**Computed mean nearest-neighbour distance, formation energy and density for crystals of space group I-43m**

For 7 crystals of space group I-43m, the mean nearest-neighbour distance, formation energy and density were calculated with MACE-MPA-0 using MACE, and the results are given in the table. No calculation is required for the mean atomic mass, which is determined by the formula.

```
crystal    mean nearest-neighbour distance (Å)  mean atomic mass (u)  formation energy (eV/atom)  density (g/cm³)
Eu3In4Pt4                                 2.81                 154.1                      -0.656             10.0
Eu3In4Pd4                                 2.81                 121.9                      -0.600              7.9
Lu3Sb5O12                                 2.04                  66.3                      -2.424              7.1
TaTl3S4                                   2.62                 115.3                      -0.701              6.6
Eu3Sb5O12                                 2.05                  62.8                      -2.097              6.3
Cu3SbS4                                   2.49                  55.1                       0.335              5.2
Na3SbS4                                   2.60                  39.9                      -0.778              2.8
```

Crystals with a higher density tend to have a higher mean atomic mass as well. Counter to the trend, Lu3Sb5O12 shows a mean atomic mass of 66.3 u, which is lower than the 115.3 u found for TaTl3S4, even though Lu3Sb5O12 has the higher density (7.1 g/cm³ against 6.6 g/cm³). Although the atoms of TaTl3S4 are heavier, it is less dense than Lu3Sb5O12. This is explained by the room they take up, with a volume per atom of 29.22 Å³ against 15.59 Å³. When the table is divided into the 3 crystals that contain sulfur and the others, mean densities of 4.9 g/cm³ and 7.8 g/cm³ are found, respectively. Values of the density range from 2.8 g/cm³ for Na3SbS4 to 10.0 g/cm³ for Eu3In4Pt4.